Results for films with (100) faces that contain selenium: ionisation energy, surface energy, minimum direct gap and electron affinity

Each row below is one of 17 films with (100) faces that contain selenium, with its ionisation energy, surface energy, minimum direct gap and electron affinity as calculated by Quantum ESPRESSO 7.5 using PBEsol.

```
crystal          crystal structure    film  ionisation energy (eV)  surface energy (J/m²)  minimum direct gap (eV)  electron affinity (eV)
CsInSe3(100)                P2_1/c   8.0 Å                   4.713                  0.083                    1.764                     2.9
Cd2HgSe2S(100)                Imm2   8.5 Å                   5.635                  0.300                    1.046                     4.6
GaCu2BSe4(100)                 I-4  10.8 Å                   5.312                  0.892                    0.448                     5.0
Zn3Te2Se(100)                 Imm2   4.2 Å                   5.503                  0.288                    2.429                     3.1
Pb2SeS(100)                 Pmn2_1   8.6 Å                   4.535                  0.335                    1.117                     3.5
Pb3Se2S(100)                  Immm   4.3 Å                   4.808                  0.270                    1.800                     3.2
ZnCd2SeS2(100)                Imm2   6.1 Å                   5.825                  0.448                    1.789                     4.0
Hg5TeSe4(100)                I-4m2   6.6 Å                   5.114                  0.224                    0.532                     4.6
MgCd4Se4S(100)                Imm2   4.3 Å                   5.779                  0.334                    1.985                     3.8
Zn5Te4Se(100)                 Imm2   8.5 Å                   5.263                  0.335                    1.845                     3.4
Cd3Te2Se(100)                I-4m2   9.0 Å                   5.323                  0.275                    1.268                     4.1
GaInSe2(100)                Pmn2_1   6.0 Å                   5.409                  0.559                    0.640                     4.8
TeSe(100)                       C2  22.3 Å                   5.113                  0.533                    0.485                     4.9
Zn5TeSeS3(100)                Imm2   3.9 Å                   5.087                  0.350                    1.783                     3.3
Mg2HgTe2Se(100)               Imm2   4.5 Å                   5.577                  0.255                    1.839                     3.7
SnPb4Se5(100)               I4/mmm   8.6 Å                   4.482                  0.354                    0.797                     3.7
BiSbSe3(100)                  Pnma  11.6 Å                   5.248                  0.130                    0.981                     4.4
```

- Among the crystals in the table, Zn3Te2Se(100) has the largest minimum direct gap at 2.429 eV, and GaCu2BSe4(100) has the smallest at 0.448 eV.
- Crystals with a larger electron affinity tend to have a smaller minimum direct gap, though not in every case.
- One exception is MgCd4Se4S(100). Its electron affinity is larger than that of CsInSe3(100) (3.8 eV against 2.9 eV), yet its minimum direct gap is larger (1.985 eV against 1.764 eV).
- The same happens with ZnCd2SeS2(100) and Pb2SeS(100). Although ZnCd2SeS2(100) has a larger electron affinity than Pb2SeS(100) (4.0 eV versus 3.5 eV), its minimum direct gap of 1.789 eV is larger than that of Pb2SeS(100), which is 1.117 eV.